## Results for point defects in crystals that contain sulfur: maximum atomic spin moment and maximum gap near the Fermi level

The table lists 10 point defects in crystals that contain sulfur with their maximum atomic spin moment and maximum gap near the Fermi level. All values were calculated with HSE06+D3(BJ) in VASP. These calculations start from structures relaxed with a different method, r2SCAN+D3(BJ).

| crystal | crystal structure | defect | max. spin moment of an atom (μB) | max. gap near the Fermi level (eV) |
|---|---|---|---|---|
| WS2 | P6_3/mmc | Ru-doped, cell of 24 atoms | 0.8 | 0.2 |
| TiS3 | P2_1/m | Bi-doped, cell of 32 atoms | 0.3 | 0.3 |
| TiS2 | CdI2 type | V-doped, cell of 27 atoms | 1.4 | 0.5 |
| ZrHf4S10 | C2/m | 5% As | 0.3 | 0.8 |
| SiS2 | CdI2 type | Nb-doped, cell of 27 atoms | 0.6 | 0.9 |
| MoS2 | R3m | I-doped, cell of 48 atoms | 0.3 | 0.9 |
| SnS2 | CdI2 type | B-doped, cell of 27 atoms | 0.2 | 1.3 |
| BiS2 | C2/m | I-doped, cell of 36 atoms | 0.4 | 1.3 |
| Ga3Se2S | P3m1 | P-doped, cell of 36 atoms | 0.2 | 1.4 |
| GaS | P6_3/mmc | Cd-doped, cell of 32 atoms | 0.1 | 1.7 |

In general, a larger maximum gap near the Fermi level goes with a smaller maximum atomic spin moment. Compare Nb-doped SiS2 with Bi-doped TiS3. The maximum gap near the Fermi level is 0.9 eV for Nb-doped SiS2 and 0.3 eV for Bi-doped TiS3. The maximum atomic spin moment is 0.6 μB for Nb-doped SiS2 and 0.3 μB for Bi-doped TiS3, so it is larger for the crystal with the larger maximum gap near the Fermi level. Likewise, I-doped BiS2 and ZrHf4S10 with 5% As run against the tendency. For I-doped BiS2, the maximum gap near the Fermi level is 1.3 eV and the maximum atomic spin moment is 0.4 μB. For ZrHf4S10 with 5% As, the values are 0.8 eV and 0.3 μB. So I-doped BiS2 has the larger maximum gap near the Fermi level but the larger maximum atomic spin moment. Of all crystals in the table, Cd-doped GaS has the largest maximum gap near the Fermi level and Ru-doped WS2 the smallest.